Band gaps of crystals of space group C2

Values of band gaps for 9 crystals of space group C2 follow. They were calculated with PW91 in GPAW. The crystal structures had been relaxed with PBEsol before these calculations. The mean atomic mass column comes from the formula alone. Band gaps calculated with PW91 are usually smaller than measured ones.

```
crystal,mean atomic mass (u),band gap (eV)
Si9Pb,46,0.00
Ti2Si3Ge,42,0.00
Ge9Pb,86,0.00
Si2GeSnO8,31,3.47
Ge2Se3S,69,1.52
Li2TaNbO6,38,3.80
Ti2GeO6,29,3.70
SnSiO4,35,3.04
Sn2Se3S,84,1.20
```

Averaged over the 4 crystals that contain oxygen, the band gap is 3.50 eV. Over the others it is 0.54 eV. As the mean atomic mass rises, the band gap mostly falls. Ge2Se3S is an exception: its mean atomic mass is higher than that of Ti2Si3Ge (69 u against 42 u), yet its band gap is larger (1.52 eV against 0.00 eV). Likewise, Li2TaNbO6 has a higher mean atomic mass than Si2GeSnO8 (38 u against 31 u), and its band gap (3.80 eV) is nonetheless larger than that of Si2GeSnO8 (3.47 eV).